# Results for crystals that contain arsenic: volume per atom and effective electron mass

The table below contains 6 crystals that contain arsenic, together with their volume per atom and effective electron mass as calculated in VASP with r2SCAN.

| crystal | structure | volume per atom (Å³) | electron mass (mₑ) |
|---|---|---|---|
| AlGa2As2P | P3m1 | 21.95 | 0.094 |
| AlGa5In2As8 | Cm | 24.12 | 0.051 |
| In3AsP2 | Pmn2_1 | 26.62 | 0.049 |
| Mg4AsBr4Cl | P-6 | 27.59 | 0.282 |
| Sr3AlAs3 | Cmce | 28.85 | 0.550 |
| Cs2KAsI6 | Fm-3m | 47.48 | 0.406 |

The volume per atom is largest for Cs2KAsI6, at 47.48 Å³, and smallest for AlGa2As2P, at 21.95 Å³. In most cases, the crystals with a larger effective electron mass are also those with a larger volume per atom.

The tendency does not hold for every pair. For AlGa2As2P, the effective electron mass is larger than for In3AsP2 (0.094 mₑ and 0.049 mₑ), but the volume per atom is smaller (21.95 Å³ and 26.62 Å³). The 3 crystals that contain aluminium have a mean volume per atom of 24.97 Å³, while the others have a mean of 33.90 Å³.